For 10 crystals of space group P-3m1 that contain phosphorus I calculated the formation energy and density with PBEsol, using the unnamed code, and collected the results below. Mean atomic mass is listed for reference. It follows from the formula.

| crystal | formation energy (eV/atom) | mean atomic mass (u) | density (g/cm³) |
|---|---|---|---|
| Mg3P2 | -0.6502 | 27.0 | 2.3 |
| ScBP2 | -0.4760 | 29.4 | 3.3 |
| GaBP2 | 0.1959 | 35.6 | 4.2 |
| SrCaCu2P2 | -0.8801 | 52.8 | 4.6 |
| InBP2 | 0.2710 | 46.9 | 4.8 |
| EuZn2P2 | -0.7667 | 68.9 | 6.1 |
| Zr2PC | -1.0215 | 56.4 | 6.1 |
| Ti3Mo3P4C2 | -0.6862 | 48.3 | 6.2 |
| Ta2NbP3 | -0.5678 | 91.3 | 9.6 |
| Hf2PC | -0.9722 | 100.0 | 11.2 |

The density runs from 2.3 g/cm³ for Mg3P2 up to 11.2 g/cm³ for Hf2PC. Density and mean atomic mass tend to move together here. The crystals with a higher density mostly show a higher mean atomic mass. Compare Ti3Mo3P4C2 and EuZn2P2: Ti3Mo3P4C2 has a density of 6.2 g/cm³ and EuZn2P2 one of 6.1 g/cm³, so Ti3Mo3P4C2 has the higher density. Its mean atomic mass is lower, though: 48.3 u for Ti3Mo3P4C2, 68.9 u for EuZn2P2. Splitting the table: 3 crystals contain carbon, and their mean density is 7.8 g/cm³, against 5.0 g/cm³ for the remaining ones.